The table lists the degree of spin polarisation near the Fermi level and density of states near the Fermi level of 10 crystals of space group P4mm, calculated with PBE in VASP.

| crystal | degree of spin polarisation (%) | DOS within 0.2 eV of the Fermi level (states/eV per atom) |
|---|---|---|
| BaV2C2 | 9.58 | 0.7 |
| Mn2Fe3Ni4Pt | 47.60 | 0.8 |
| MnNi2Pd | 64.25 | 1.1 |
| Li3Mn2Zn3 | 42.21 | 0.6 |
| MnFe4Ni3Pd2 | 54.52 | 0.8 |
| Hf2VMoN4 | 15.35 | 0.6 |
| FeCoNiPd | 69.38 | 0.9 |
| MnCu3Sb2 | 16.91 | 0.4 |
| Zr2HfVN4 | 31.83 | 0.5 |
| Fe2Co3Ni3 | 61.36 | 0.8 |

Crystals with a higher degree of spin polarisation near the Fermi level mostly had a higher density of states near the Fermi level as well. Against this tendency, the density of states near the Fermi level of Zr2HfVN4 (0.5 states/eV per atom) was lower than that of BaV2C2 (0.7 states/eV per atom), even though its degree of spin polarisation near the Fermi level was higher (31.83 % against 9.58 %). The 5 crystals that contain nickel had a mean degree of spin polarisation near the Fermi level of 59.42 %, the others one of 23.18 %.